## Crystals of space group Imm2: maximum atomic spin moment, degree of spin polarisation near the Fermi level, formation energy and density of states near the Fermi level

The table below gives maximum atomic spin moment, degree of spin polarisation near the Fermi level, formation energy and density of states near the Fermi level for 18 crystals of space group Imm2, all calculated with PBE using Quantum ESPRESSO 7.5.

```
crystal     max. spin moment of an atom (μB)  degree of spin polarisation (%)  formation energy (eV/atom)  DOS within 0.2 eV of the Fermi level (states/eV per atom)
CoIrRu                                 0.986                            20.62                      0.0247                                                      1.145
YHfFe2Co2                              2.113                            42.08                     -0.1990                                                      0.901
CrNiTe2                                3.071                            11.05                     -0.0504                                                      0.777
MnCrSe2                                3.877                            30.23                     -0.3423                                                      0.529
Sr2RhS2O2                              0.385                            54.26                     -1.4609                                                      0.450
FeCoPt                                 2.873                            70.54                     -0.0981                                                      1.113
YZrFe2Co2                              2.123                            48.95                     -0.1900                                                      0.893
Fe3CoB4                                1.605                            58.90                     -0.3601                                                      0.556
CoNi2Cu4                               1.714                            60.52                      0.0809                                                      1.043
BaCaRu2O6                              1.066                            59.84                     -1.7403                                                      0.379
CrFeTe2                                3.274                            28.50                      0.0546                                                      0.814
Co3NiCu                                1.787                            68.32                      0.0593                                                      1.025
ZrHfNb2VN5                             0.973                             1.77                     -1.2763                                                      0.488
MgHfFe2Pt2                             2.478                            29.92                     -0.5334                                                      0.704
TiWO4                                  0.410                            34.24                     -2.2843                                                      0.393
MnCrS2                                 3.678                             1.62                     -0.4999                                                      0.559
HfTiCrN3                               2.095                            21.95                     -1.2901                                                      0.350
FeNiPt                                 2.961                            50.95                     -0.1772                                                      0.813
```

I see a general tendency for a higher formation energy to go with a higher density of states near the Fermi level. One exception is CrNiTe2: its formation energy is higher than that of YHfFe2Co2 (-0.0504 eV/atom against -0.1990 eV/atom), yet its density of states near the Fermi level is lower (0.777 states/eV per atom against 0.901 states/eV per atom). Averaged over the 7 crystals that contain cobalt, the density of states near the Fermi level is 0.954 states/eV per atom, against 0.569 states/eV per atom for the rest.